# A table of density and formation energy for crystals of three elements

We calculated the density and formation energy of 11 crystals of three elements with MACE-MPA-0+D3(BJ), using MACE 0.3.16, and collected the results in the table.

\begin{tabular}{lrrr}
\hline
crystal & structure & density (g/cm³) & formation energy (eV/atom) \\
\hline
Si3GeO8 & P321 & 2.4 & -2.671 \\
KLiSe2 & P6\_3/mmc & 3.4 & -0.812 \\
AsPO4 & Pnma & 3.6 & -1.914 \\
Ag2GeS3 & Cmc2\_1 & 4.8 & -0.273 \\
NaSbO3 & R-3 & 5.0 & -1.889 \\
Sn4Se3S5 & Pm & 5.2 & -0.496 \\
ZnSnO2 & Imma & 5.2 & -1.321 \\
Ga3SbAs2 & Cc & 5.4 & -0.232 \\
La2SO2 & P-3m1 & 5.8 & -3.395 \\
Au2SO4 & Fddd & 6.9 & -0.773 \\
Gd2Se2O & Pnma & 7.4 & -2.610 \\
\hline
\end{tabular}

In this table, density and formation energy show no clear relation. The formation energy ranges from −3.395 eV/atom for La2SO2 up to −0.232 eV/atom for Ga3SbAs2.